The unnamed code was used to compute the distance to the site's neighbours and change in volume per atom of 18 indium-doped crystals that contain oxygen with PBEsol. The table collects the results.

```
crystal	crystal structure	defect	mean distance to neighbours (Å)	change in volume (%)
La3SnO3	C2/m	In-doped, cell of 28 atoms	3.835	-0.12
La2Zn2SbAsO2	P4mm	In-doped, cell of 32 atoms	2.895	1.63
BaCaW2O8	I-4	In-doped, cell of 48 atoms	2.554	0.25
CrReO4	P-43m	In-doped, cell of 48 atoms	2.360	4.36
HfPbO3	Pbam	In-doped, cell of 40 atoms	2.295	-1.00
KLaMoO4	P4/nmm	In-doped, cell of 28 atoms	2.227	2.73
Ta2VO6	P4_2/mnm	In-doped, cell of 36 atoms	2.147	1.46
Ti3NbO8	Cmmm	In-doped, cell of 24 atoms	2.132	2.73
LiTaO3	R3c	In-doped, cell of 40 atoms	2.123	1.44
ZnCdO2	P3m1	In-doped, cell of 36 atoms	2.100	1.96
SnSiO4	Cmmm	In-doped, cell of 48 atoms	2.100	0.71
Mg2Zn5O7	R3m	In-doped, cell of 42 atoms	2.096	1.97
Sr3Ti2O7	I4/mmm	In-doped, cell of 48 atoms	2.092	2.23
CdO	P4_2/mnm	In-doped, cell of 32 atoms	2.084	0.07
Sr2Cu3O5	Cmmm	In-doped, cell of 40 atoms	2.067	2.05
LuGaO3	Cm	In-doped, cell of 30 atoms	2.043	-0.39
CaCuO2	P4/mmm	In-doped, cell of 32 atoms	2.036	3.03
Th2SiGeO8	I-4m2	In-doped, cell of 48 atoms	2.008	1.65
```

Does the distance to the site's neighbours follow the change in volume per atom here? Not in any clear way. In-doped CrReO4 has the largest change in volume per atom in the table, at 4.36 %. In-doped HfPbO3 has the smallest, at -1.00 %. Similar change in volume per atom does not mean similar distance to the site's neighbours. In-doped La2Zn2SbAsO2 and In-doped Th2SiGeO8 show this, with a change in volume per atom of 1.63 % and 1.65 % but a distance to the site's neighbours of 2.895 Å and 2.008 Å.